This table gives calculated values of the mean nearest-neighbour distance and density for 12 crystals that contain germanium. The calculations used PBE as implemented in CP2K 2026.2.

```
crystal             mean nearest-neighbour distance (Å)  density (g/cm³)
Ge2Pb2Te3Se (Pmmm)                                 3.09             6.95
Ge6Se5S (P2/m)                                     2.81             5.31
GeBiSbS4 (I-4m2)                                   2.73             5.09
Pt4SiGe (Cmmm)                                     2.52            14.79
Pt6SiGe2 (P-62m)                                   2.51            15.98
TaSi3Ge4 (P-43m)                                   2.47             4.94
TiNiSiGe (Pm)                                      2.44             5.91
Ni3IrSi2Ge2 (I4mm)                                 2.44             8.90
NiPdSiGe (Pmn2_1)                                  2.41             7.56
Si2Ge3Pb2C (Pmm2)                                  2.28             6.07
ZrGeO4 (I-4m2)                                     1.96             4.84
HfZn2GeO6 (R3)                                     1.96             7.31
```

The highest density in the table belongs to Pt6SiGe2 (15.98 g/cm³), the lowest to ZrGeO4 (4.84 g/cm³). In this table, the density and the mean nearest-neighbour distance show no clear relation to each other. Taking the 7 crystals that contain silicon as a group, their mean density is 9.16 g/cm³. The remaining crystals average 5.90 g/cm³.